This brief covers 13 films with (001) faces. For each, it gives density of states near the Fermi level and mean nearest-neighbour distance. The values come from PBEsol calculations run in GPAW.

| crystal | crystal structure | film | DOS within 0.2 eV of the Fermi level (states/eV per atom) | mean nearest-neighbour distance (Å) |
|---|---|---|---|---|
| Ti(001) | fcc | 12.2 Å | 2.045 | 2.795 |
| Nb(001) | bcc | 9.8 Å | 1.024 | 2.758 |
| Li2CdAg3(001) | – | 14 Å, Cd at the surface | 0.378 | 2.747 |
| WMo(001) | Imma | 8.9 Å | 0.858 | 2.653 |
| Al2GaAs3(001) | Immm | 16.8 Å | 0.495 | 2.577 |
| TaSiGe(001) | C2 | 13.3 Å | 0.538 | 2.566 |
| Ni2Mo(001) | Immm | 11.4 Å | 1.046 | 2.510 |
| Hf3Co2Ge3(001) | Cmcm | 19.7 Å | 0.709 | 2.491 |
| PtGe(001) | Pnma | 15.2 Å | 0.363 | 2.485 |
| MnGa(001) | P2_13 | 4.7 Å | 0.776 | 2.454 |
| Al2Cu3(001) | – | 10 Å, Al at the surface | 0.319 | 2.453 |
| PdSeS(001) | P2_1/c | 11.6 Å | 0.277 | 2.274 |
| NiB(001) | Cmcm | 7.4 Å | 0.333 | 1.926 |

The density of states near the Fermi level and the mean nearest-neighbour distance tend to rise together. Crystals with a higher density of states near the Fermi level mostly have a larger mean nearest-neighbour distance. Not every pair fits. For Ni2Mo(001), the density of states near the Fermi level is 1.046 states/eV per atom, higher than the 0.378 states/eV per atom of Li2CdAg3(001). Its mean nearest-neighbour distance of 2.510 Å is smaller than the 2.747 Å of Li2CdAg3(001). Another departure involves MnGa(001) and Al2GaAs3(001). With 0.776 states/eV per atom, MnGa(001) exceeds the 0.495 states/eV per atom of Al2GaAs3(001) in density of states near the Fermi level. The mean nearest-neighbour distance of MnGa(001) still does not follow. At 2.454 Å, it is smaller than the 2.577 Å of Al2GaAs3(001). No crystal here exceeds Ti(001) in density of states near the Fermi level, at 2.045 states/eV per atom. None falls below PdSeS(001), at 0.277 states/eV per atom.